**Density of states near the Fermi level and maximum shift of a host atom of mercury vacancies**

Below are the density of states near the Fermi level and maximum shift of a host atom of 8 mercury vacancies. Each value comes from a PBEsol calculation carried out in VASP 6.6.1.

```
crystal     crystal structure                                       defect  DOS within 0.4 eV of the Fermi level (states/eV per atom)  max. shift of a host atom (Å)
Hg                     P6/mmm  Hg vacancy (11-fold site), cell of 26 atoms                                                      0.260                           1.25
Na2HgSn                 F-43m                 Hg vacancy, cell of 31 atoms                                                      0.229                           0.33
LaHg2                  P6/mmm                 Hg vacancy, cell of 35 atoms                                                      0.730                           0.16
Na2Li4HgPb             P4/mmm                 Hg vacancy, cell of 31 atoms                                                      0.395                           0.12
KHg2                     Imma                 Hg vacancy, cell of 23 atoms                                                      0.447                           0.11
LiHg                     R-3m                 Hg vacancy, cell of 31 atoms                                                      0.334                           0.06
YHg                 CsCl type                 Hg vacancy, cell of 31 atoms                                                      1.011                           0.05
BaHg                CsCl type                 Hg vacancy, cell of 31 atoms                                                      0.784                           0.03
```

The largest maximum shift of a host atom belongs to the Hg vacancy in Hg (1.25 Å) and the smallest to the Hg vacancy in BaHg (0.03 Å). The density of states near the Fermi level and the maximum shift of a host atom largely run against each other: a higher density of states near the Fermi level usually comes with a smaller maximum shift of a host atom. Not every pair fits, however. Compared with the Hg vacancy in LiHg, the Hg vacancy in LaHg2 has the higher density of states near the Fermi level, 0.730 states/eV per atom against 0.334 states/eV per atom, and still its maximum shift of a host atom of 0.16 Å is larger than the 0.06 Å of the Hg vacancy in LiHg.